Point defects in crystals that contain cadmium: change in volume per atom, maximum gap near the Fermi level and distance to the site's neighbours

The table below lists the change in volume per atom, maximum gap near the Fermi level and distance to the site's neighbours of 6 point defects in crystals that contain cadmium, all calculated with rSCAN in VASP.

<table>
<tr><th>crystal</th><th>crystal structure</th><th>defect</th><th>change in volume (%)</th><th>max. gap near the Fermi level (eV)</th><th>mean distance to neighbours (Å)</th></tr>
<tr><td>MgCd6Te6Se</td><td>Cm</td><td>16.7% In</td><td>2.3</td><td>0.479</td><td>2.83</td></tr>
<tr><td>Mg2ZnCdS4</td><td>I-42m</td><td>Sb-doped, +1.2% biaxial strain in the (001) plane, cell of 32 atoms</td><td>3.3</td><td>1.602</td><td>2.75</td></tr>
<tr><td>ZnCdTe2</td><td>P3m1</td><td>25% As</td><td>-5.9</td><td>0.878</td><td>2.60</td></tr>
<tr><td>CdSe</td><td>wurtzite</td><td>S-doped, cell of 36 atoms</td><td>-0.7</td><td>1.071</td><td>2.57</td></tr>
<tr><td>Cd4Te3Se</td><td>P-43m</td><td>I-doped, cell of 32 atoms</td><td>3.0</td><td>1.020</td><td>3.12</td></tr>
<tr><td>CdS</td><td>R3m</td><td>14.3% N</td><td>-5.1</td><td>0.214</td><td>2.36</td></tr>
</table>

I-doped Cd4Te3Se has the largest distance to the site's neighbours in the table, at 3.12 Å. The smallest distance to the site's neighbours belongs to CdS with 14.3% N, at 2.36 Å. On the whole, the change in volume per atom goes up with the distance to the site's neighbours: where the distance to the site's neighbours is larger, the change in volume per atom is mostly larger too. The tendency does not hold for MgCd6Te6Se with 16.7% In and Sb-doped Mg2ZnCdS4. Although MgCd6Te6Se with 16.7% In has a larger distance to the site's neighbours (2.83 Å against 2.75 Å), its change in volume per atom (2.3 %) is smaller than that of Sb-doped Mg2ZnCdS4 (3.3 %).